Calculations with r2SCAN in VASP supply the effective hole mass, mean nearest-neighbour distance and minimum direct gap of 9 crystals of four elements, and the table collects the results. While the other values are calculated, the mean atomic mass simply follows from the chemical formula of each crystal.

```
crystal,hole mass (mₑ),mean atomic mass (u),mean nearest-neighbour distance (Å),minimum direct gap (eV)
Sc3Al2BN6 (P3m1),1.817,24,1.87,3.1
Zn2AgBO4 (I-42m),1.445,39,1.72,1.8
Ba2MgGe2O7 (P-42_1m),7.865,46,1.92,4.5
Al5SbAs2P2 (R3m),0.293,47,2.43,1.2
HfGe4SnO8 (P2/m),1.316,51,1.99,2.0
AlGaSbAs (R3m),0.147,73,2.51,0.8
Al2Ga2Sb3As (Pm),0.137,79,2.56,0.5
ZrHf2SnSe8 (I-42m),0.492,100,2.62,1.1
MgCdHg2Se4 (Pmm2),0.174,107,2.62,0.6
```

The table suggests that the mean atomic mass follows the mean nearest-neighbour distance in the same direction, so that a larger mean nearest-neighbour distance generally goes along with a higher mean atomic mass. A counterexample is provided by Sc3Al2BN6, whose mean nearest-neighbour distance of 1.87 Å is larger than the 1.72 Å of Zn2AgBO4, while its mean atomic mass (24 u) is nevertheless lower than the 39 u of Zn2AgBO4.